**Density of states near the Fermi level and work function of films that contain niobium**

The table lists the density of states near the Fermi level and work function of 11 films that contain niobium. All values were calculated with PBEsol in VASP. Before these calculations, all structures had been relaxed with PBE.

```
crystal          crystal structure                    film  DOS within 0.2 eV of the Fermi level (states/eV per atom)  work function (eV)
NbV(010)                         –  14 Å, V at the surface                                                      1.448                 4.6
NbZn3(111)              Cu3Au type                   4.5 Å                                                      0.886                 4.3
NbGe2(0001)                 P6_222                   4.5 Å                                                      0.725                 4.4
HfNbN2(11-20)                P-6m2                   9.1 Å                                                      0.505                 4.0
ZrTiNbN3(010)                 Imm2                   8.9 Å                                                      0.499                 2.7
TiNbSi2Ge2(100)                 C2                   4.3 Å                                                      0.498                 4.5
TaNb5P6(010)                  Imm2                  15.1 Å                                                      0.428                 4.7
TiNbCN(110)                 P4/mmm                   8.8 Å                                                      0.409                 3.4
Ti2NbCN2(10-10)              P-3m1                   7.9 Å                                                      0.389                 3.9
NbC(001)                 rock salt                  11.2 Å                                                      0.376                 3.8
NbW2Si6(100)                  C2/m                  11.9 Å                                                      0.358                 4.9
```

Knowing the work function of a crystal here does not help predict its density of states near the Fermi level.